### Bulk modulus and mean nearest-neighbour distance across crystals of space group Cm that contain arsenic

Here are 8 crystals of space group Cm that contain arsenic with their bulk modulus and mean nearest-neighbour distance. These values come from GFN1-xTB calculations run in tblite. Unlike the other columns, the mean atomic mass is simply worked out from the formula.

| crystal | bulk modulus (GPa) | mean nearest-neighbour distance (Å) | mean atomic mass (u) |
|---|---|---|---|
| Al8AsP7 | 69.3 | 2.398 | 31.7 |
| Al4Ga3InAs2P6 | 68.6 | 2.404 | 48.0 |
| Al2Ga3As3P2 | 64.0 | 2.427 | 55.0 |
| GaAlAs2 | 61.4 | 2.441 | 61.6 |
| AlGa4As3P2 | 60.2 | 2.431 | 59.3 |
| AlGa4InAs6 | 59.6 | 2.467 | 72.5 |
| AlGa7As6P2 | 58.8 | 2.448 | 64.2 |
| In6As5P | 55.1 | 2.609 | 91.2 |

The bulk modulus ranges from 55.1 GPa for In6As5P up to 69.3 GPa for Al8AsP7. There is a general tendency for the bulk modulus to be lower when the mean nearest-neighbour distance is larger, but it is a tendency, not a strict rule. For GaAlAs2 and AlGa4As3P2, the mean nearest-neighbour distance is 2.441 Å and 2.431 Å, and the bulk modulus is 61.4 GPa and 60.2 GPa. Here the crystal with the larger mean nearest-neighbour distance has the higher bulk modulus, against the tendency.